**Calculated band gap and effective hole mass for crystals that contain antimony**

This table lists the band gap and effective hole mass of 6 crystals that contain antimony. We calculate all values with WC in Quantum ESPRESSO. The calculations start from structures already relaxed with PBE. As a rule, WC underestimates band gaps compared with measurements.

```json
[
  {"crystal": "Al4SbP3 (Amm2)", "band gap (eV)": 0.3, "hole mass (mₑ)": 0.26},
  {"crystal": "Al2SbAs (P-4m2)", "band gap (eV)": 1.0, "hole mass (mₑ)": 0.18},
  {"crystal": "Al4SbAs2P (Pm)", "band gap (eV)": 0.7, "hole mass (mₑ)": 0.25},
  {"crystal": "Bi2Sb2Te3Se3 (Cm)", "band gap (eV)": 0.6, "hole mass (mₑ)": 0.43},
  {"crystal": "Al2SbAs (Pmc2_1)", "band gap (eV)": 0.8, "hole mass (mₑ)": 0.21},
  {"crystal": "Al3Sb2As (Imm2)", "band gap (eV)": 0.9, "hole mass (mₑ)": 0.17}
]
```

In most cases, a crystal whose band gap is larger has a smaller effective hole mass. The tendency does not hold for Al2SbAs (P-4m2) and Al3Sb2As. Although Al2SbAs (P-4m2) has a larger band gap (1.0 eV, against 0.9 eV for Al3Sb2As), its effective hole mass of 0.18 mₑ is larger than the 0.17 mₑ of Al3Sb2As. The table's largest effective hole mass belongs to Bi2Sb2Te3Se3 (0.43 mₑ), its smallest to Al3Sb2As (0.17 mₑ).